**Table of volume per atom, formation energy, Young's modulus and Debye temperature for crystals that contain cadmium**

I calculated the volume per atom, formation energy, Young's modulus and Debye temperature of 16 crystals that contain cadmium with PET-OMAD-S, using UPET 0.3.1, and collected the results in the following table.

```
crystal          structure  volume per atom (Å³)  formation energy (eV/atom)  Young's modulus (GPa)  elastic Debye temperature (K)
ZnCdTe2               P3m1                31.072                      -0.371                  44.89                         183.34
ZnCd3TeSe2S             Cm                27.115                      -0.535                  46.42                         196.65
Mg2Cd2HgSe4S            Pm                26.719                      -0.768                  37.90                         184.57
Zn2Cd2TeSe3            R3m                26.615                      -0.539                  50.39                         204.89
In2Cd         antifluorite                26.545                       0.053                  13.92                          93.50
CdPbSe2                 Cm                25.198                      -0.496                  60.87                         194.60
ZnCd2HgSe2S2           R3m                25.083                      -0.521                  48.64                         199.40
Mg2CdHg3S6              Cm                24.224                      -0.668                  43.46                         197.60
Cd3PbSe4             Pm-3m                23.835                      -0.448                  72.58                         222.45
Cd4AgAu3Sb4          P-43m                23.459                      -0.076                  34.95                         133.23
CdAgSb        half-Heusler                23.426                       0.015                  20.47                         110.81
Cd4TeSe2S             C2/m                22.898                      -0.418                  73.58                         236.41
Cd2SnPb2S5             R3m                22.752                      -0.520                  67.20                         229.27
MgIn4CdS8            F-43m                22.540                      -0.745                  59.99                         263.51
AlCdPS                 R3m                22.178                      -0.618                  78.02                         331.57
Cd3Sn3B2C2           P-6m2                17.486                       0.934                  85.16                         274.28
```

I found that a higher Debye temperature usually went together with a higher Young's modulus. An exception to this was ZnCd2HgSe2S2: its Debye temperature (199.40 K) was higher than that of CdPbSe2 (194.60 K), but its Young's modulus (48.64 GPa) was lower than that of CdPbSe2 (60.87 GPa). Another exception was MgIn4CdS8 compared with Cd3PbSe4. With 263.51 K, MgIn4CdS8 had the higher Debye temperature (against 222.45 K for Cd3PbSe4), yet we obtained a lower Young's modulus for MgIn4CdS8, 59.99 GPa against 72.58 GPa. Splitting the table into the 3 crystals that contain lead and the rest gave a mean Young's modulus of 66.88 GPa for the first group and 49.06 GPa for the second. The highest Young's modulus in the table was found for Cd3Sn3B2C2, at 85.16 GPa, while the lowest Young's modulus was that of In2Cd, at 13.92 GPa.